Table of maximum shift of a host atom, gap between filled and empty levels, defect formation energy and outward shift of the neighbours for point defects in crystals that contain aluminium

The table lists 6 point defects in crystals that contain aluminium with their maximum shift of a host atom, gap between filled and empty levels, defect formation energy and outward shift of the neighbours. We calculate all values with PBE in Quantum ESPRESSO.

\begin{tabular}{lrrrrrr}
\hline
crystal & crystal structure & defect & max. shift of a host atom (Å) & gap between filled and empty levels (eV) & defect formation energy (eV) & mean outward shift of neighbours (Å) \\
\hline
NaAlO2 & R-3m & Al vacancy, +1.2\% biaxial strain in the (0001) plane, cell of 27 atoms & 0.201 & 0.0 & 11.19 & 0.2 \\
Al2AsP & Pm & P vacancy (site 1 of 3), cell of 23 atoms & 0.379 & 0.0 & 4.02 & -0.1 \\
YSc2AlN4 & P2 & Al-on-Y antisite (site 2 of 2), cell of 32 atoms & 0.647 & 1.0 & 1.77 & -0.1 \\
Al3In2Sb4As & R3m & Sb-on-Al antisite (site 1 of 3), cell of 30 atoms & 0.261 & 0.0 & 1.57 & 0.3 \\
AlGaIn2As4 & P-42m & Al-on-In antisite, cell of 32 atoms & 0.144 & 0.1 & -0.49 & -0.1 \\
Al3InN4 & P3m1 & Al-on-In antisite, cell of 32 atoms & 0.244 & 1.9 & -3.64 & -0.2 \\
\hline
\end{tabular}

The outward shift of the neighbours and the gap between filled and empty levels tend to move in opposite directions. A larger outward shift of the neighbours usually goes with a smaller gap between filled and empty levels. The mean gap between filled and empty levels is 0.0 eV for the 3 crystals that contain arsenic and 1.0 eV for all others.

We treat the defects as neutral. The energies refer to atoms exchanged with the pure elements.